Substitution energy and maximum gap near the Fermi level of hydrogen-doped crystals

For 10 hydrogen-doped crystals, substitution energy and maximum gap near the Fermi level were calculated with PBEsol using VASP. The results are given below.

| crystal | crystal structure | defect | substitution energy (eV) | max. gap near the Fermi level (eV) |
|---|---|---|---|---|
| KLaTi2O6 | Pmm2 | H-doped, cell of 40 atoms | 3.68 | 1.99 |
| In2O3 | Ia-3 | H-doped, cell of 40 atoms | 3.73 | 1.52 |
| Ta2O5 | Cmmm | H-doped, cell of 28 atoms | 4.34 | 2.31 |
| GeO2 | Pbcn | H-doped, cell of 24 atoms | 4.44 | 2.15 |
| Ta3NbO10 | Amm2 | H-doped, cell of 28 atoms | 4.75 | 2.82 |
| LiF | wurtzite | H-doped, cell of 36 atoms | 5.20 | 5.79 |
| LaAlO3 | R-3c | H-doped, cell of 40 atoms | 6.26 | 3.63 |
| Y2Si2O7 | P2_1/m | H-doped, cell of 44 atoms | 6.56 | 3.36 |
| SiO2 | P6_322 | H-doped, cell of 36 atoms | 6.64 | 3.32 |
| SrSiO3 | P-1 | H-doped, cell of 30 atoms | 6.72 | 4.53 |

Maximum gap near the Fermi level ranges from 1.52 eV for H-doped In2O3 to 5.79 eV for H-doped LiF. In general, where the substitution energy is higher, the maximum gap near the Fermi level is larger too. H-doped SiO2 and H-doped LiF deviate from this tendency. H-doped SiO2 has the higher substitution energy of the two (6.64 eV against 5.20 eV), yet its maximum gap near the Fermi level is smaller than that of H-doped LiF (3.32 eV against 5.79 eV).

The defects carry no charge, and the pure elements serve as the reservoirs for exchanged atoms.